Values of minimum direct gaps for 8 crystals that contain silicon are given below. They were calculated with the unnamed code at the r2SCAN+SOC level. All structures had first been relaxed using r2SCAN. Mean atomic mass comes from the chemical formula, not from the calculations.

\begin{tabular}{lrr}
\hline
crystal & minimum direct gap (eV) & mean atomic mass (u) \\
\hline
Y2Si2O7 (C2/m) & 5.455 & 31 \\
Lu2Si2O7 (C2/m) & 5.229 & 47 \\
Sc2Si2O7 (C2/m) & 5.130 & 23 \\
CdSiP2 (I-42d) & 1.601 & 51 \\
CdAg2SiS4 (I-42m) & 1.530 & 61 \\
Ca3SiS (P3m1) & 1.085 & 36 \\
Sr3SiS (P3m1) & 0.930 & 65 \\
SiGe7 (Pmn2\_1) & 0.165 & 67 \\
\hline
\end{tabular}

In most cases, the crystal with the higher mean atomic mass has the smaller minimum direct gap. Compare CdSiP2 with Ca3SiS. The mean atomic mass is 51 u for CdSiP2 and 36 u for Ca3SiS. The minimum direct gap is 1.601 eV for CdSiP2 and 1.085 eV for Ca3SiS, so CdSiP2 has the larger minimum direct gap despite its higher mean atomic mass. Splitting the table, the 3 crystals that contain oxygen average 5.271 eV in minimum direct gap. The others average 1.062 eV. The minimum direct gap ranges from 0.165 eV for SiGe7 to 5.455 eV for Y2Si2O7.